The density, volume per atom and lattice parameter b of crystals of space group P-1 from calculations

In this section we compare 12 crystals of space group P-1. With SevenNet-0+D3(BJ) in SevenNet 0.13.0, we calculate their density, volume per atom and lattice parameter b, which the table lists. The mean atomic mass does not come from the calculations. It follows directly from the chemical formula.

| crystal | density (g/cm³) | volume per atom (Å³) | mean atomic mass (u) | b (Å) |
|---|---|---|---|---|
| ZrHfCl8 | 3.44 | 26.7 | 55.33 | 7.216 |
| LiAgAu2I8 | 6.59 | 32.0 | 127.00 | 7.184 |
| Al2SiO5 | 3.62 | 9.3 | 20.26 | 7.155 |
| SbI3Cl8 | 3.39 | 32.1 | 65.51 | 7.042 |
| Bi3AsO7 | 8.69 | 14.1 | 73.99 | 6.947 |
| TaBi3O7 | 9.39 | 14.8 | 83.63 | 6.852 |
| Bi3SbO7 | 8.79 | 14.8 | 78.24 | 6.833 |
| LiAgAu2Cl8 | 4.76 | 23.0 | 66.03 | 6.465 |
| Y2TaNbO8 | 6.02 | 13.3 | 48.30 | 5.811 |
| Li3AlMo2As2O14 | 4.10 | 11.3 | 27.89 | 5.450 |
| CuSnH12N2O6 | 3.14 | 7.6 | 14.47 | 5.442 |
| CuSiH12N2O6 | 2.59 | 6.6 | 10.35 | 5.148 |

As a rule, the table shows a larger volume per atom for crystals whose lattice parameter b is larger. Al2SiO5 does not follow this trend. Its lattice parameter b is larger than that of LiAgAu2Cl8 (7.155 Å against 6.465 Å), but its volume per atom is smaller (9.3 Å³ against 23.0 Å³).

LiAgAu2I8 and Al2SiO5 have nearly the same lattice parameter b (7.184 Å and 7.155 Å), but their volumes per atom differ clearly (32.0 Å³ and 9.3 Å³). The lattice parameter b ranges from 5.148 Å for CuSiH12N2O6 up to 7.216 Å for ZrHfCl8.